### A table of volume per atom and maximum atomic spin moment for crystals that contain oxygen

We calculated the volume per atom and maximum atomic spin moment of 10 crystals that contain oxygen with PBEsol. The calculations used VASP. The table gives the results.

```
crystal	structure	volume per atom (Å³)	max. spin moment of an atom (μB)
HfTiW2O8	P2/m	11.307	0.26
NaTiTa2O6	Fm-3m	12.310	1.78
Mg3Cu5O8	Pm	11.365	0.39
Ba2NdSbO6	R-3	15.543	2.82
SrCa2IrO6	Fm-3m	14.621	0.87
Mg5CoO6	P3m1	11.728	2.51
LiMnPO4	P-42c	12.478	4.42
Ta2CuO6	P-42_1m	11.363	0.63
TiTaN2O	Fmmm	11.312	0.76
Eu3SO2	P-3m1	17.676	6.56
```

Volume per atom and maximum atomic spin moment mostly rise together. A larger volume per atom usually comes with a larger maximum atomic spin moment. Compare Mg3Cu5O8 with TiTaN2O. The volume per atom of Mg3Cu5O8 is larger, at 11.365 Å³ against 11.312 Å³. But its maximum atomic spin moment is smaller, at 0.39 μB against 0.76 μB. NaTiTa2O6 and LiMnPO4 have nearly the same volume per atom, 12.310 Å³ and 12.478 Å³. Their maximum atomic spin moments differ clearly: 1.78 μB and 4.42 μB.